### Table of minimum optical phonon frequency, shear modulus and Debye temperature for crystals of space group Imm2

Below are the minimum optical phonon frequency, shear modulus and Debye temperature of 10 crystals of space group Imm2. The calculations used PET-OMAD-S as implemented in UPET.

\begin{tabular}{lrrr}
\hline
crystal & min. optical phonon at Γ (cm⁻¹) & shear modulus (GPa) & elastic Debye temperature (K) \\
\hline
Ga2BAs2P & 76.18 & 53.98 & 411.5 \\
Al2In3As5 & 44.69 & 28.04 & 267.1 \\
AlCuPt & 122.52 & 60.93 & 319.8 \\
TaMoC2 & 199.33 & 177.61 & 585.5 \\
MgCd4Te3Se2 & 28.05 & 13.57 & 169.0 \\
Hg3TeSeS & 11.32 & 11.42 & 131.1 \\
Si9Sn & 65.34 & 43.02 & 460.5 \\
AlIn2As3 & 49.65 & 27.06 & 258.4 \\
Al2BAsP2 & 132.76 & 53.84 & 525.9 \\
Si3Ge4Sn2C & 27.43 & 26.62 & 281.9 \\
\hline
\end{tabular}

TaMoC2 has the highest shear modulus in the table, 177.61 GPa, and Hg3TeSeS has the lowest shear modulus, 11.42 GPa. Crystals with a higher shear modulus mostly have a higher minimum optical phonon frequency as well. Ga2BAs2P and Al2BAsP2 go against this tendency. Ga2BAs2P has the higher shear modulus (53.98 GPa against 53.84 GPa), yet its minimum optical phonon frequency is lower: 76.18 cm⁻¹ against 132.76 cm⁻¹.